Calculations with PBEsol in Quantum ESPRESSO 7.5 were carried out for 9 point defects in crystals that contain selenium, and the resulting defect formation energy and gap between filled and empty levels are collected below.

```
crystal     crystal structure                                                                defect  defect formation energy (eV)  gap between filled and empty levels (eV)
Ge4SeS7                   R3m                             S vacancy (site 2 of 3), cell of 23 atoms                           0.9                                      0.00
BiSbTe2Se                  Cm           Sb-on-Bi antisite (next to 2 Se and 4 Te), cell of 30 atoms                           0.3                                      0.14
ZnCdSe2                  P3m1                           Se vacancy (next to 4 Cd), cell of 31 atoms                           2.4                                      1.04
MgZnSe2                  P3m1                     Zn-on-Mg antisite (site 2 of 3), cell of 36 atoms                           1.1                                      1.51
Ge3TeSeS                   Cm                                   Ge-on-Se antisite, cell of 24 atoms                           1.5                                      0.00
BeSe                 wurtzite  Be vacancy, −3% biaxial strain in the (0001) plane, cell of 35 atoms                           1.6                                      0.00
Hg4Te3Se                P-43m                                   Se-on-Hg antisite, cell of 32 atoms                           1.3                                      0.02
ZnCd4Te4Se                R3m                            Te vacancy (site 1 of 4), cell of 29 atoms                           2.4                                      0.55
ZnCd3Te3Se                R3m                                   Te-on-Zn antisite, cell of 32 atoms                           2.2                                      0.00
```

Averaged over the 3 crystals that contain cadmium, the defect formation energy is 2.3 eV. For the remaining crystals the average is 1.1 eV. Within this set, the gap between filled and empty levels cannot be inferred from the defect formation energy, as no clear relation between them is seen. Defect energies are given for neutral defects, with atoms exchanged with the pure elements.